Here we report calculated surface energy, density of states near the Fermi level and mean nearest-neighbour distance for 18 films with (001) faces. All values come from PBEsol calculations run in VASP 6.6.1.

| crystal | crystal structure | film | surface energy (J/m²) | DOS within 0.2 eV of the Fermi level (states/eV per atom) | mean nearest-neighbour distance (Å) |
|---|---|---|---|---|---|
| Y(001) | fcc | 7.5 Å | 1.088 | 2.43 | 3.42 |
| MgPb(001) | Pmma | 21.4 Å | 0.457 | 0.42 | 3.18 |
| Zr(001) | fcc | 8.9 Å | 1.561 | 1.80 | 3.06 |
| Li(001) | fcc | 8.6 Å | 0.513 | 0.54 | 3.05 |
| Au(001) | fcc | 4.1 Å | 1.234 | 0.37 | 2.84 |
| Ta(001) | bcc | 19.7 Å | 2.742 | 1.02 | 2.80 |
| TiW2(001) | Fmmm | 6.7 Å | 3.307 | 1.01 | 2.68 |
| Ir(001) | fcc | 5.8 Å | 3.288 | 1.19 | 2.65 |
| MgCuAs(001) | P4/nmm | 18.7 Å | 0.661 | 0.08 | 2.59 |
| Ta2WSi6(001) | C222 | 13.1 Å | 2.483 | 0.60 | 2.54 |
| Cu5Pt(001) | P2/m | 6.2 Å | 1.768 | 0.42 | 2.53 |
| Cu2Pt(001) | I4/mmm | 19.6 Å | 1.868 | 0.40 | 2.53 |
| CoRu3(001) | C2/m | 4.6 Å | 3.146 | 1.53 | 2.50 |
| CoSb2(001) | P2_1/c | 11.5 Å | 0.994 | 0.46 | 2.46 |
| TiNiSi2(001) | Pmmn | 4.8 Å | 1.262 | 0.58 | 2.35 |
| Co2Si(001) | Pnma | 3.5 Å | 2.659 | 1.11 | 2.28 |
| Hf3C2N(001) | Immm | 14.5 Å | 4.304 | 0.35 | 2.23 |
| AuO2(001) | I4_1/amd | 4.7 Å | 1.510 | 1.73 | 2.11 |

Comparing the surface energy with the density of states near the Fermi level, no clear trend emerges across these crystals. The 3 crystals that contain copper have a mean density of states near the Fermi level of 0.30 states/eV per atom, compared with 1.01 states/eV per atom for the rest. Of all the entries, Y(001) reaches the highest density of states near the Fermi level (2.43 states/eV per atom), while MgCuAs(001) has the lowest density of states near the Fermi level (0.08 states/eV per atom).